## Calculated elastic constant C11 and transverse speed of sound of crystals of space group I-42d

We calculate the elastic constant C11 and transverse speed of sound of 12 crystals of space group I-42d with MACE-MPA-0, using MACE 0.3.16, and collect the results in the table below.

| crystal | C11 (GPa) | transverse speed of sound (km/s) |
|---|---|---|
| B2SeC | 310 | 5.226 |
| Si2PbN4 | 207 | 2.981 |
| MgSiAs2 | 105 | 2.687 |
| ZnSnAs2 | 82 | 2.168 |
| MgGeAs2 | 81 | 2.236 |
| CdZnS2 | 79 | 2.310 |
| MgSnAs2 | 69 | 1.947 |
| CdSnAs2 | 62 | 1.633 |
| Ga2GeSe | 61 | 1.885 |
| NaGaSe2 | 61 | 1.470 |
| ZnSnSb2 | 54 | 1.708 |
| MgCl2 | 9 | 1.507 |

Of all entries, B2SeC shows the highest transverse speed of sound (5.226 km/s) and NaGaSe2 the lowest (1.470 km/s). You can see a tendency for the transverse speed of sound to be higher where the elastic constant C11 is higher. ZnSnAs2 does not fit this tendency: its elastic constant C11 is higher than that of CdZnS2 (82 GPa against 79 GPa), yet its transverse speed of sound is lower, 2.168 km/s against 2.310 km/s. The series MgSiAs2 2.687 km/s, MgGeAs2 2.236 km/s, MgSnAs2 1.947 km/s replaces one element by the next one down its group. The transverse speed of sound drops at each step.